Substitution energy and distance to the site's neighbours of point defects in crystals that contain yttrium, calculated

The table gives substitution energy and distance to the site's neighbours of 11 point defects in crystals that contain yttrium. These are calculated values, obtained with PBE in VASP.

```
crystal   crystal structure                                                             defect  substitution energy (eV)  mean distance to neighbours (Å)
YScTa2O8                 P2                                          F-doped, cell of 24 atoms                       1.1                            2.206
LaYAl2O6                R32                                         Lu-doped, cell of 40 atoms                       0.1                            2.238
YSc5N6                P-3m1                                         Zr-doped, cell of 36 atoms                      −0.4                            2.254
YScGaN3                P3m1  C-doped, −3% biaxial strain in the (0001) plane, cell of 24 atoms                       3.4                            2.263
YInN2                P4/mmm                                         Ti-doped, cell of 32 atoms                      −3.5                            2.265
YScInN3                P3m1                                         Hf-doped, cell of 24 atoms                       0.0                            2.271
YSc4N5                 R-3m                                          C-doped, cell of 30 atoms                       3.7                            2.306
YBe2BrN2              P-6m2                                         Te-doped, cell of 24 atoms                       0.9                            2.421
Y3ScO6                   R3                                         La-doped, cell of 30 atoms                       0.4                            2.451
YNi2Si2              I4/mmm                                         Ag-doped, cell of 25 atoms                       1.5                            2.472
YSe               rock salt                                          P-doped, cell of 32 atoms                      −0.3                            2.743
```

The substitution energy does not follow the distance to the site's neighbours in any clear way in this set. P-doped YSe has the largest distance to the site's neighbours in the table, at 2.743 Å. F-doped YScTa2O8 has the smallest, at 2.206 Å. Compare Zr-doped YSc5N6 and Ti-doped YInN2. Distance to the site's neighbours: 2.254 Å and 2.265 Å, almost equal. Substitution energy: −0.4 eV and −3.5 eV, clearly apart. For crystals that contain scandium (6 of them), the average distance to the site's neighbours is 2.292 Å. For the others it is 2.428 Å.

Note on defects: neutral charge, with atoms exchanged with the pure elements.